We calculated maximum zone-centre phonon frequency without LO shift, formation energy and bulk modulus for 12 crystals of space group Pm-3m. The method was PBEsol and the program was VASP 6.6.1. The results are collected in the table below.

```
crystal   max. phonon at Γ, no LO shift (cm⁻¹)  formation energy (eV/atom)  bulk modulus (GPa)
Lu3InC                                  380.26                     -0.5918                  94
Ca3SbCl3                                261.97                     -1.8972                  35
Sc3GaPb                                 352.51                     -0.2072                  59
TaMo3C4                                 628.18                     -0.1030                 354
Nb3MoN4                                 493.79                     -0.9773                 342
Y3TlP4                                  281.13                     -1.0932                  85
Lu3InN                                  447.55                     -1.0826                 104
La4O                                    283.77                     -1.1866                  53
Sc3NbN4                                 537.94                     -1.9500                 248
Ca3SnS                                  373.57                     -1.1529                  43
Lu4As3P                                 252.37                     -1.5271                  92
Hf3InN4                                 473.90                     -1.3102                 242
```

For the maximum zone-centre phonon frequency without LO shift, the two ends of the range are TaMo3C4 and Lu4As3P. TaMo3C4 sits at the top with 628.18 cm⁻¹, and Lu4As3P sits at the bottom with 252.37 cm⁻¹. Sorting the rows by maximum zone-centre phonon frequency without LO shift reveals a pattern. Crystals whose maximum zone-centre phonon frequency without LO shift is higher tend to have a bulk modulus that is higher, though not in every case. The tendency does not hold everywhere. Take Ca3SnS and Lu4As3P. The maximum zone-centre phonon frequency without LO shift of Ca3SnS is 373.57 cm⁻¹ and that of Lu4As3P is 252.37 cm⁻¹, so Ca3SnS has the higher maximum zone-centre phonon frequency without LO shift. Even so, the bulk modulus of Ca3SnS is lower than that of Lu4As3P, 43 GPa compared with 92 GPa. Averaged over the 4 crystals that contain nitrogen, the maximum zone-centre phonon frequency without LO shift is 488.30 cm⁻¹. Averaged over all other crystals, it is 351.72 cm⁻¹.